For 8 crystals of space group I4/mmm, the density, elastic constant C44 and elastic constant C12 were calculated with PET-OMAD-S using UPET, and the values are given below.

```
crystal,density (g/cm³),C44 (GPa),C12 (GPa)
TlPd3,13.52,72.38,109.79
BaRh2P2,7.00,41.57,75.62
SrCd2Si2,5.64,32.34,33.44
KCu2BN2,4.90,32.05,127.47
Ti2MoN3,6.80,77.59,289.39
Hf2Cd,12.40,59.94,29.27
Li4AsI,2.90,6.01,16.25
CaPd2P2,6.42,58.74,63.06
```

The lowest elastic constant C44 was calculated for Li4AsI and the highest for Ti2MoN3, with values of 6.01 GPa and 77.59 GPa respectively. Crystals with a higher density tend to have a higher elastic constant C44 as well. This tendency is not followed by Hf2Cd and Ti2MoN3. Although Hf2Cd has the higher density (12.40 g/cm³, compared with 6.80 g/cm³ for Ti2MoN3), its elastic constant C44 of 59.94 GPa is lower than the 77.59 GPa of Ti2MoN3.